Below are formation energy, effective electron mass, band gap and mean nearest-neighbour distance of 8 crystals that contain calcium. None of the values is measured. They were computed in VASP with PBEsol.

```
crystal      structure  formation energy (eV/atom)  electron mass (mₑ)  band gap (eV)  mean nearest-neighbour distance (Å)
CaHf2ZnO4F4         Cm                     -3.2693                 0.6          3.995                                2.099
Ca6ZrO8          Fm-3m                     -3.1779                 0.7          3.983                                2.251
Ca2HfSnO6        Fm-3m                     -2.7942                 0.4          3.679                                2.186
BaCaSnO4        Cmc2_1                     -2.4566                 0.4          2.599                                2.161
BaCaSn2O6        I-42m                     -2.2937                 0.3          1.622                                2.174
Ca5Se4O         I4/mmm                     -2.1026                 0.4          1.628                                2.676
Ca4SbPO           Amm2                     -1.6892                 0.2          0.944                                2.582
CaMgPb2P4       P222_1                     -0.1198                 0.1          0.548                                2.616
```

The band gap and the formation energy tend to move in opposite directions. Crystals with a larger band gap mostly have a lower formation energy. Ca5Se4O and BaCaSn2O6 form an exception. Ca5Se4O has a larger band gap (1.628 eV against 1.622 eV). Its formation energy is higher all the same (-2.1026 eV/atom against -2.2937 eV/atom). The formation energy spans from -3.2693 eV/atom for CaHf2ZnO4F4 to -0.1198 eV/atom for CaMgPb2P4.